Crystals of space group Cmm2: Poisson's ratio, Debye temperature and shear modulus

The following Poisson's ratio, Debye temperature and shear modulus of 8 crystals of space group Cmm2 come from calculations I ran in UPET with PET-OMat-S.

```
crystal       Poisson's ratio  elastic Debye temperature (K)  shear modulus (GPa)
ZrFe3Mo3Si6             0.270                            523                 93.5
Mn3Fe5                  0.300                            444                 73.2
ZrFe3Mo3Ge6             0.274                            429                 84.2
ZrFe3Mo3Sn6             0.263                            348                 67.2
TaNbW2                  0.359                            278                 71.0
Ta5W3                   0.374                            241                 60.0
TaAgW2                  0.417                            190                 33.4
Mg3Zn3Cd2Te8            0.317                            186                 15.3
```

I find the largest value of Poisson's ratio for TaAgW2, 0.417, and the smallest for ZrFe3Mo3Sn6, 0.263. I see a general tendency for the Poisson's ratio to decrease as the Debye temperature increases. The tendency does not hold for Mn3Fe5 and ZrFe3Mo3Sn6. Although Mn3Fe5 has the higher Debye temperature, 444 K compared with 348 K, its Poisson's ratio of 0.300 is higher than the 0.263 of ZrFe3Mo3Sn6. Replacing one element by the next in its group does not shift the Poisson's ratio consistently (ZrFe3Mo3Si6 0.270, ZrFe3Mo3Ge6 0.274, ZrFe3Mo3Sn6 0.263).